Films with (111) faces and their computed density of states near the Fermi level and work function

The values of density of states near the Fermi level and work function below were calculated, not measured. They cover 18 films with (111) faces and were obtained with LDA in Quantum ESPRESSO. Structure relaxation was done separately, with PBE.

\begin{tabular}{lrrrr}
\hline
crystal & crystal structure & film & DOS within 0.2 eV of the Fermi level (states/eV per atom) & work function (eV) \\
\hline
CuAu(111) & – & 8 Å, Au at the surface & 0.28 & 5.375 \\
AlCu(111) & – & 8 Å, Al at the surface & 0.31 & 4.157 \\
Au(111) & fcc & 12.0 Å & 0.32 & 5.625 \\
NiSi2(111) & fluorite & 18.9 Å & 0.32 & 4.744 \\
Ir2P(111) & antifluorite & 9.7 Å & 0.33 & 5.288 \\
Cu(111) & – & 8 Å, Cu at the surface & 0.34 & 5.148 \\
LiZn(111) & Fd-3m & 14.2 Å & 0.34 & 3.096 \\
CoSi2(111) & fluorite & 18.6 Å & 0.49 & 5.281 \\
Co3Cu2(111) & – & 10 Å, Cu at the surface & 0.86 & 5.362 \\
FeNi3(111) & Cu3Au type & 10.2 Å & 0.90 & 5.383 \\
FePd3(111) & Cu3Au type & 11.2 Å & 1.00 & 5.362 \\
HfIr3(111) & Cu3Au type & 9.2 Å & 1.09 & 5.153 \\
Ta4Au(111) & – & 10 Å, Au at the surface & 1.17 & 4.951 \\
Ru(111) & fcc & 17.6 Å & 1.23 & 5.329 \\
Ta(111) & – & 10 Å, Ta at the surface & 1.26 & 4.123 \\
Co3Ru2(111) & – & 10 Å, Ru at the surface & 1.41 & 5.572 \\
Ti2Ta(111) & – & 14 Å, Ta at the surface & 1.68 & 5.178 \\
Ti(111) & – & 14 Å, Ti at the surface & 1.91 & 4.649 \\
\hline
\end{tabular}

In these data, the density of states near the Fermi level does not follow the work function in any clear way. Au(111) has the largest work function in the table, at 5.625 eV. LiZn(111) has the smallest, at 3.096 eV.